Crystals of space group I4_1md: lattice parameter c, mean nearest-neighbour distance and density

The values of lattice parameter c, mean nearest-neighbour distance and density in this table are calculated, not measured. They come from r2SCAN+rVV10 runs in VASP 6.6.1 for 7 crystals of space group I4_1md. Mean atomic masses are taken from the formulas.

| crystal | mean atomic mass (u) | c (Å) | mean nearest-neighbour distance (Å) | density (g/cm³) |
|---|---|---|---|---|
| Ga2TeS2 | 66 | 10.106 | 2.34 | 4.35 |
| NbN | 53 | 10.287 | 2.22 | 8.21 |
| NbP | 62 | 11.456 | 2.54 | 6.42 |
| WAs | 129 | 11.489 | 2.55 | 13.36 |
| MoAs | 85 | 11.553 | 2.55 | 8.80 |
| TaAs | 128 | 11.695 | 2.61 | 12.28 |
| NbAs | 84 | 11.737 | 2.62 | 7.97 |

- The density and the mean atomic mass tend to rise together. Some crystals do not follow this.
- Compare NbN with Ga2TeS2. The density of NbN is higher, at 8.21 g/cm³ versus 4.35 g/cm³. Its mean atomic mass, at 53 u versus 66 u, is lower all the same.
- Ga2TeS2 is the less dense of the two, even with heavier atoms. Its volume per atom is 25.27 Å³, while that of NbN is 10.82 Å³. As density is mean atomic mass divided by volume per atom, the volume difference decides it.